## Calculated substitution energy and distance to the site's neighbours of point defects in crystals that contain tin

Below are SevenNet-l3i5 values of substitution energy and distance to the site's neighbours for 13 point defects in crystals that contain tin, all calculated with SevenNet 0.13.0.

| crystal | crystal structure | defect | substitution energy (eV) | mean distance to neighbours (Å) |
|---|---|---|---|---|
| Si4SnC5 | P3m1 | N-doped, cell of 40 atoms | -0.8 | 1.94 |
| Ge3Sn | R3m | As-doped, cell of 28 atoms | 0.0 | 2.67 |
| Ge2SnC3 | Cc | B-doped, cell of 36 atoms | 0.1 | 2.16 |
| HfSnO4 | Cmmm | F-doped, cell of 24 atoms | 0.1 | 2.28 |
| AuSn | NiAs type | Cd-doped, cell of 32 atoms | 0.5 | 2.97 |
| LaSn3 | Cu3Au type | Y-doped, cell of 32 atoms | 0.6 | 3.34 |
| TaSn2Se3S3 | – | As-doped, sheet, cell of 27 atoms | 1.0 | 2.66 |
| Mg2GeSnO6 | R3 | Sb-doped, cell of 40 atoms | 1.1 | 2.05 |
| Ge2Sn | P3m1 | Mn-doped, cell of 24 atoms | 1.1 | 2.44 |
| TiGe2SnO6 | R3m | Nb-doped, cell of 40 atoms | 1.4 | 2.04 |
| Cu2ZnSnS4 | I-42m | Ge-doped, cell of 32 atoms | 1.7 | 2.47 |
| GeSn3O8 | Immm | N-doped, cell of 24 atoms | 4.6 | 2.06 |
| Sr3Ti2SnO9 | P4/mmm | P-doped, cell of 30 atoms | 5.5 | 2.63 |

The table shows no clear relation between distance to the site's neighbours and substitution energy. The largest distance to the site's neighbours in the table belongs to Y-doped LaSn3 (3.34 Å), the smallest distance to the site's neighbours to N-doped Si4SnC5 (1.94 Å). As-doped TaSn2Se3S3 and P-doped Sr3Ti2SnO9 nearly match in distance to the site's neighbours (2.66 Å, 2.63 Å) but not in substitution energy (1.0 eV, 5.5 eV). The energies listed are for neutral defects. Atoms removed or added are exchanged with the pure elements.